This brief covers 16 crystals that contain iron. For each, it gives maximum atomic spin moment and volume per atom. The values come from PBEsol calculations run in VASP 6.6.1.

| crystal | max. spin moment of an atom (μB) | volume per atom (Å³) |
|---|---|---|
| Mn2Fe5Co (Amm2) | 2.15 | 10.794 |
| NaLiFe2Sb2 (P4mm) | 2.29 | 19.885 |
| Li2FeCuO4 (I-4m2) | 2.79 | 8.408 |
| Al2FeRu (P4/mmm) | 0.87 | 12.438 |
| Fe2NF (R3m) | 2.91 | 10.752 |
| CrFe4 (C2/m) | 2.15 | 10.888 |
| Fe4HgPb (P-6m2) | 2.61 | 14.783 |
| Fe4CoNiPt2 (Pmmm) | 2.71 | 12.165 |
| Mn2Fe3Ni (P4/mmm) | 2.11 | 10.747 |
| AlFe3Ni3Sb (Amm2) | 2.00 | 11.999 |
| LaFeBi2O6 (R3) | 3.92 | 14.689 |
| Fe2Ni2N (P4/mmm) | 2.37 | 10.200 |
| Fe3SbO6 (R3) | 3.56 | 10.659 |
| Fe2P (P-62m) | 2.06 | 10.705 |
| MnFeNi9Pt (P3m1) | 3.29 | 11.079 |
| LiMn3Fe2O8 (R3m) | 3.40 | 9.436 |

At the top of the maximum atomic spin moment range is LaFeBi2O6, with 3.92 μB. At the bottom is Al2FeRu, with 0.87 μB. There is no clear pattern between the volume per atom and the maximum atomic spin moment in this data. By volume per atom, Fe3SbO6 and Fe2P are almost equal, at 10.659 Å³ and 10.705 Å³. By maximum atomic spin moment, they are not, at 3.56 μB and 2.06 μB.